Using GPAW and PBE, the band gaps were calculated for 6 crystals of space group Fmm2 that contain sulfur. The results are tabulated below. The crystal structures used here had previously been relaxed with PBEsol. The mean atomic mass requires no calculation beyond the chemical formula of each crystal.

```
crystal	band gap (eV)	mean atomic mass (u)
NbTl3Se2S2	1.53	116.0
TiAg4Se2S2	1.14	77.9
Zn2Cd2TeSeS2	0.81	78.3
Li2VS2	0.00	25.8
CdCu2SnTe2S2	0.00	84.7
SnPb3TeSe2S	0.00	132.2
```

Within this table, knowing the mean atomic mass of a crystal gives little indication of its band gap. Averaged over the 3 crystals that contain tellurium, the band gap is 0.27 eV. The remaining crystals average 0.89 eV.